# Crystals that contain tin: volume per atom and Young's modulus

Below are 13 crystals that contain tin with their volume per atom and Young's modulus. Each value was computed in SevenNet at the SevenNet-0 level.

| crystal | volume per atom (Å³) | Young's modulus (GPa) |
|---|---|---|
| SiGeSn2 (Pm) | 28.8 | 40 |
| SnS (rock salt) | 25.0 | 50 |
| Mg2Zn2SiSnO8 (C2/m) | 11.2 | 148 |
| Ba3Ru2SnO9 (P-3m1) | 13.9 | 160 |
| CaAl2SnO6 (R-3) | 12.7 | 151 |
| KLaZrSnO6 (I4/mmm) | 14.2 | 198 |
| SnSiO4 (Pmmm) | 10.4 | 279 |
| InAuPdSn (P3m1) | 22.0 | 33 |
| HfSnO4 (Cmmm) | 12.7 | 221 |
| GeSn5N8 (Pm) | 16.6 | 94 |
| AgAu2Sn3 (R-3c) | 23.9 | 17 |
| Si2GeSnO8 (C2) | 16.3 | 49 |
| Ba4Zr2SnPbO12 (I4/mmm) | 15.5 | 194 |

- In most cases, where the volume per atom is larger, the Young's modulus is lower.
- KLaZrSnO6 goes against this. Its volume per atom is larger than that of Mg2Zn2SiSnO8 (14.2 Å³ against 11.2 Å³). Yet its Young's modulus is higher (198 GPa against 148 GPa).
- SiGeSn2 and AgAu2Sn3 are another exception. SiGeSn2 has the larger volume per atom, 28.8 Å³ against 23.9 Å³. Yet its Young's modulus is higher, 40 GPa against 17 GPa.
- Top of the range in Young's modulus: SnSiO4, 279 GPa. Bottom: AgAu2Sn3, 17 GPa.
- Mean Young's modulus: 175 GPa for the 8 crystals that contain oxygen, 47 GPa for the others.